### Work function and mean nearest-neighbour distance of films with (100) faces

Below are the work function and mean nearest-neighbour distance for 9 films with (100) faces. All values were calculated with PBEsol using VASP 6.6.1.

| crystal | crystal structure | film | work function (eV) | mean nearest-neighbour distance (Å) |
|---|---|---|---|---|
| HfNi4W(100) | C2/m | 3.9 Å | 4.9 | 2.509 |
| TaNbN2(100) | Imm2 | 7.2 Å | 4.8 | 2.097 |
| ZrHfC2(100) | P4/nmm | 6.6 Å | 3.2 | 2.168 |
| Y2AlNi2(100) | Immm | 4.1 Å | 3.5 | 2.484 |
| ZrSiSe(100) | P4/nmm | 9.0 Å | 4.5 | 2.639 |
| TiAl3(100) | I4/mmm | 5.7 Å | 4.4 | 2.703 |
| LaTe2(100) | Pma2 | 11.3 Å | 4.9 | 3.178 |
| Co2SiGe(100) | P2_1 | 13.5 Å | 4.6 | 2.315 |
| OsB2(100) | Pmmn | 5.7 Å | 5.2 | 1.864 |

The work function and the mean nearest-neighbour distance show no clear relation in this table.